For 15 crystals of three elements, the transverse speed of sound, elastic constant C12, shear modulus and mean nearest-neighbour distance were calculated with PET-OMAD-S using UPET, and the results are given in the following table.

| crystal | structure | transverse speed of sound (km/s) | C12 (GPa) | shear modulus (GPa) | mean nearest-neighbour distance (Å) |
|---|---|---|---|---|---|
| GeSiC2 | P-4m2 | 5.803 | 32 | 157.2 | 1.92 |
| BaWO4 | I4_1/a | 1.949 | 57 | 24.5 | 1.95 |
| GaInN2 | I-42d | 3.298 | 123 | 72.2 | 2.01 |
| NbSnC2 | P-3m1 | 3.001 | 188 | 61.2 | 2.12 |
| BSi2Sb | I-42d | 3.647 | 55 | 57.4 | 2.17 |
| Ti3SiC2 | P6_3/mmc | 5.350 | 101 | 132.0 | 2.19 |
| SrAuO2 | P4/mmm | 2.247 | 150 | 45.0 | 2.25 |
| Ga4SbAs3 | P3m1 | 2.471 | 40 | 32.9 | 2.48 |
| AlInAs2 | R3m | 2.457 | 40 | 28.7 | 2.50 |
| Ga2RhRu | Heusler | 2.963 | 143 | 94.1 | 2.59 |
| Hg2TeS | P3m1 | 1.021 | 41 | 8.1 | 2.61 |
| KSnP | P6_3mc | 2.187 | 20 | 17.4 | 2.81 |
| YInPd2 | Heusler | 1.830 | 97 | 31.0 | 2.90 |
| NaAgTe | P4/nmm | 1.435 | 8 | 11.8 | 2.98 |
| RbGeI3 | cubic perovskite | 1.625 | 5 | 12.1 | 3.15 |

The table showed a tendency for the transverse speed of sound to be higher in crystals where the shear modulus was higher. One exception was Ga2RhRu, whose shear modulus of 94.1 GPa was higher than the 57.4 GPa of BSi2Sb, while its transverse speed of sound, 2.963 km/s, was lower than that of BSi2Sb, 3.647 km/s. The shear modulus ranged from 8.1 GPa for Hg2TeS to 157.2 GPa for GeSiC2. The 3 crystals that contain carbon had a mean shear modulus of 116.8 GPa, compared with 36.3 GPa for the others.